Films with (111) faces: net spin moment per atom and density of states near the Fermi level

Using WC in FLEUR, I worked out the net spin moment per atom and density of states near the Fermi level for 14 films with (111) faces, and these calculated values make up the table below. All structures had first been relaxed with PBEsol, and these relaxed structures were then used for the calculations.

| crystal | crystal structure | film | net moment per atom (μB) | DOS within 0.2 eV of the Fermi level (states/eV per atom) |
|---|---|---|---|---|
| Mo3Se2O4(111) | – | 8 Å, Se at the surface | 0.198 | 0.543 |
| Fe(111) | bcc | 8.9 Å | 2.222 | 1.267 |
| Fe3Ni(111) | Cu3Au type | 6.0 Å | 2.093 | 1.213 |
| FeCo(111) | – | 8 Å, Co at the surface | 1.333 | 1.569 |
| GaNi3(111) | Cu3Au type | 4.1 Å | 0.295 | 1.242 |
| Mn3Ge(111) | Cu3Au type | 6.2 Å | 1.298 | 1.408 |
| Mo3S2O4(111) | – | 8 Å, S at the surface | 0.183 | 0.661 |
| ZrTi(111) | – | 10 Å, Ti at the surface | 0.500 | 1.631 |
| Ni(111) | fcc | 8.0 Å | 0.641 | 1.734 |
| VNi2Si3(111) | – | 12 Å, V at the surface | 0.247 | 0.597 |
| FeRu(111) | – | 8 Å, Ru at the surface | 0.029 | 1.522 |
| GaFe3(111) | Cu3Au type | 8.3 Å | 1.718 | 0.995 |
| Co(111) | fcc | 6.0 Å | 1.661 | 1.281 |
| FeNi3(111) | Cu3Au type | 8.1 Å | 1.173 | 0.830 |

I could not find a clear connection between the density of states near the Fermi level and the net spin moment per atom in these results.